## Computed minimum direct gaps across crystals of space group Pnma

Here are 14 crystals of space group Pnma, with their minimum direct gaps as calculated with HSE06@PBE using GPAW. These values rest on structures that had already been relaxed with a different method, PBEsol. Unlike the other columns, the mean atomic mass needs no calculation, since the formula alone fixes it.

| crystal | minimum direct gap (eV) | mean atomic mass (u) |
|---|---|---|
| K2Te3 | 1.51 | 92.20 |
| Rb2S | 3.12 | 67.67 |
| BaSi2 | 1.21 | 64.50 |
| SrCaSi | 0.85 | 51.93 |
| SrSi2 | 1.31 | 47.93 |
| CdSeO3 | 4.73 | 47.88 |
| KNaSe | 3.06 | 47.02 |
| MgSnO3 | 3.87 | 38.20 |
| YAlO3 | 7.70 | 32.78 |
| CaSi2 | 0.95 | 32.08 |
| YHO2 | 6.61 | 30.48 |
| MgSiO3 | 7.89 | 20.08 |
| AlHO2 | 7.88 | 15.00 |
| Li3PO4 | 7.76 | 14.47 |

As a rule, the mean atomic mass falls as the minimum direct gap rises in this table. Rb2S and CaSi2 go against this tendency. Rb2S has the larger minimum direct gap (3.12 eV against 0.95 eV), yet its mean atomic mass is higher than that of CaSi2: 67.67 u compared with 32.08 u. Also at odds with the tendency are K2Te3 and SrCaSi. Of the two, K2Te3 has the larger minimum direct gap, at 1.51 eV against 0.85 eV for SrCaSi, and yet its mean atomic mass of 92.20 u is higher than the 51.93 u of SrCaSi. Looking at minimum direct gap alone, MgSiO3 leads with 7.89 eV, and SrCaSi trails with 0.85 eV.